# Calculated formation energy, lattice parameter a and density of states near the Fermi level for crystals of space group Fm-3m that contain tungsten

Each of the 6 crystals of space group Fm-3m that contain tungsten in this table has its formation energy, lattice parameter a and density of states near the Fermi level given, calculated with LDA in GPAW 26.7.0.

| crystal | formation energy (eV/atom) | a (Å) | DOS within 0.2 eV of the Fermi level (states/eV per atom) |
|---|---|---|---|
| K2WCl6 | -1.555 | 9.36 | 0.9 |
| TaW3 | -0.096 | 6.31 | 0.4 |
| W3Mo | -0.009 | 6.25 | 0.5 |
| AlW3 | 0.153 | 6.22 | 0.8 |
| CoW3 | 0.235 | 6.09 | 1.1 |
| AgW3 | 0.652 | 6.29 | 1.2 |

Crystals with a higher formation energy mostly have a smaller lattice parameter a. AlW3 and AgW3 are one counterexample. The formation energy of AgW3 (0.652 eV/atom) is higher than that of AlW3 (0.153 eV/atom), but the lattice parameter a of AgW3 (6.29 Å) is larger than that of AlW3 (6.22 Å). The lattice parameter a ranges from 6.09 Å for CoW3 up to 9.36 Å for K2WCl6.